Calculated values of density of states near the Fermi level, change in volume per atom and distance to the site's neighbours for 10 point defects in crystals that contain titanium follow. Method: PBEsol. Program: Quantum ESPRESSO.

```
crystal	crystal structure	defect	DOS within 0.4 eV of the Fermi level (states/eV per atom)	change in volume (%)	mean distance to neighbours (Å)
Ti	P6/mmm	11.1% Sc	1.2	3.208	2.89
Ti4C3	R-3m	Cd-doped, cell of 28 atoms	0.6	1.387	2.35
LiTiS2	P-3m1	25% As	0.5	3.733	2.61
Ti4NbN5	C2/m	S-doped, cell of 30 atoms	0.4	3.712	2.35
TiNbSi4	C2/m	25% W	0.4	-0.645	2.66
Ti4O5	I4/m	Cd-doped, cell of 36 atoms	0.4	2.401	2.21
HfTi3N4	Cmmm	16.7% Zr, +1% biaxial strain in the (001) plane	0.4	1.964	2.18
HfTiSi2	Cm	12.5% Ge	0.3	0.839	2.65
Zr2Ti2CN3	R-3m	H-doped, cell of 32 atoms	0.3	0.028	2.27
Hf2TiC3	Immm	16.7% N	0.2	-1.012	2.25
```

Crystals with a larger change in volume per atom mostly have a higher density of states near the Fermi level. Against this, S-doped Ti4NbN5 has a larger change in volume per atom than Cd-doped Ti4C3 (3.712 % against 1.387 %) but a lower density of states near the Fermi level (0.4 states/eV per atom against 0.6 states/eV per atom). The change in volume per atom is largest for LiTiS2 with 25% As and smallest for Hf2TiC3 with 16.7% N, at 3.733 % and -1.012 %.